**Table of shear modulus, maximum zone-centre phonon frequency without LO shift, mean nearest-neighbour distance and minimum optical phonon frequency: crystals of space group Pmn2_1**

For 9 crystals of space group Pmn2_1, the shear modulus, maximum zone-centre phonon frequency without LO shift, mean nearest-neighbour distance and minimum optical phonon frequency were calculated with SevenNet-l3i5, using SevenNet. The values are collected below.

| crystal | shear modulus (GPa) | max. phonon at Γ, no LO shift (cm⁻¹) | mean nearest-neighbour distance (Å) | min. optical phonon at Γ (cm⁻¹) |
|---|---|---|---|---|
| MnCoB2 | 103.61 | 647 | 1.9694 | 173 |
| ZrTiSi2 | 76.39 | 412 | 2.5480 | 142 |
| ZrNiSi2 | 38.75 | 415 | 2.4713 | 92 |
| NbCo2NiSi2 | 69.36 | 433 | 2.3514 | 80 |
| NiIrGe2 | 38.78 | 254 | 2.4336 | 78 |
| InNi2Bi | 24.61 | 199 | 2.6429 | 67 |
| NiPtSiGe | 38.84 | 321 | 2.3974 | 61 |
| InCuAgSn | 6.39 | 153 | 2.7254 | 43 |
| ZnAg2SiS4 | 17.39 | 494 | 2.2705 | 32 |

No crystal here has a mean nearest-neighbour distance above that of InCuAgSn, which is 2.7254 Å, and none has one below that of MnCoB2, which is 1.9694 Å. Sorting by mean nearest-neighbour distance roughly sorts by maximum zone-centre phonon frequency without LO shift as well, but in the opposite direction.

Compare ZrTiSi2 and NiIrGe2: the mean nearest-neighbour distance is 2.5480 Å for ZrTiSi2 and 2.4336 Å for NiIrGe2, while the maximum zone-centre phonon frequency without LO shift is 412 cm⁻¹ and 254 cm⁻¹. So here the larger mean nearest-neighbour distance goes with the higher maximum zone-centre phonon frequency without LO shift. The tendency also breaks for ZrNiSi2 and NiPtSiGe. The mean nearest-neighbour distance is larger for ZrNiSi2 (2.4713 Å) than for NiPtSiGe (2.3974 Å), yet the maximum zone-centre phonon frequency without LO shift is higher for ZrNiSi2 (415 cm⁻¹) than for NiPtSiGe (321 cm⁻¹). These calculations say nothing about whether each crystal can be made, and some of them exist only on paper.